The table below lists the distance to the site's neighbours and change in volume per atom of 8 point defects in crystals that contain oxygen, all calculated with r2SCAN+rVV10 in the unnamed plane-wave code.

| crystal | crystal structure | defect | mean distance to neighbours (Å) | change in volume (%) |
|---|---|---|---|---|
| CrO3 | Ama2 | 4.17% N | 1.6132 | -0.29 |
| Ta2O5 | Pmmn | 12.5% Cr | 1.8828 | -2.10 |
| HgO | P3_221 | Co-doped, cell of 24 atoms | 1.9038 | -3.05 |
| CoPdO2 | R-3m | 25% Fe | 1.9299 | -0.46 |
| PbTiO3 | P4mm | Cu-doped, cell of 40 atoms | 1.9521 | -0.11 |
| ZnAl2O4 | spinel | Ga-doped, cell of 56 atoms | 1.9743 | 0.58 |
| Sr2RuO4 | I4/mmm | Fe-doped, cell of 35 atoms | 1.9917 | 1.09 |
| CoPtO2 | R-3m | Ag-doped, cell of 28 atoms | 2.0913 | 0.97 |

The change in volume per atom is largest for Fe-doped Sr2RuO4, at 1.09 %, and smallest for Co-doped HgO, at -3.05 %. The change in volume per atom and the distance to the site's neighbours tend to rise together: where the change in volume per atom is larger, the distance to the site's neighbours is mostly larger too. CrO3 with 4.17% N and Co-doped HgO go against this: CrO3 with 4.17% N has the larger change in volume per atom of the two (-0.29 % against -3.05 %), yet its distance to the site's neighbours is smaller (1.6132 Å against 1.9038 Å).